Results for crystals of three elements: elastic constant C12 and electronic permittivity

Using r2SCAN in the unnamed code, we computed the elastic constant C12 and electronic permittivity of 7 crystals of three elements. The table summarizes these results.

```
crystal	structure	C12 (GPa)	electronic relative permittivity
LiNbO3	R-3	110	4.153
MgZn2O3	P3m1	111	3.752
ZrHfO4	I-4m2	108	3.997
AlCuO2	P6_3/mmc	81	5.252
LaH2F	P6/mmm	28	3.563
BaWO4	I4_1/a	57	3.267
ZnGeP2	I-42d	57	10.553
```

In this set, the electronic permittivity does not follow the elastic constant C12 in any clear way.